## Density, formation energy, mean nearest-neighbour distance and density of states near the Fermi level of crystals that contain silver

The density, formation energy, mean nearest-neighbour distance and density of states near the Fermi level of 8 crystals that contain silver were calculated with PBEsol, using VASP 6.6.1, and are collected in the table.

| crystal | density (g/cm³) | formation energy (eV/atom) | mean nearest-neighbour distance (Å) | DOS within 0.2 eV of the Fermi level (states/eV per atom) |
|---|---|---|---|---|
| K2AgRuF6 (Fm-3m) | 4.164 | -1.940 | 2.238 | 0.8 |
| Ni4CuAgSn2 (R-3m) | 9.910 | -0.136 | 2.533 | 0.5 |
| Al2NiCu2Ag3 (Amm2) | 8.363 | -0.103 | 2.600 | 0.3 |
| AlAg6Sb (Pmm2) | 9.463 | -0.027 | 2.845 | 0.3 |
| MgAg5P (P4/mmm) | 8.124 | -0.017 | 2.655 | 0.3 |
| CuAgAuSn (Pmmm) | 11.965 | -0.013 | 2.863 | 0.3 |
| AgTe3 (R3m) | 7.557 | 0.069 | 2.906 | 0.6 |
| Ag2Pt2WMo3 (Pmm2) | 14.642 | 0.112 | 2.713 | 0.6 |

With 0.112 eV/atom, Ag2Pt2WMo3 shows the highest formation energy of the crystals listed, whereas K2AgRuF6 shows the lowest formation energy, -1.940 eV/atom. A higher formation energy generally goes with a larger mean nearest-neighbour distance in this set. Ag2Pt2WMo3 and CuAgAuSn depart from this tendency. Ag2Pt2WMo3 has the higher formation energy (0.112 eV/atom against -0.013 eV/atom), yet its mean nearest-neighbour distance (2.713 Å) is smaller than that of CuAgAuSn (2.863 Å).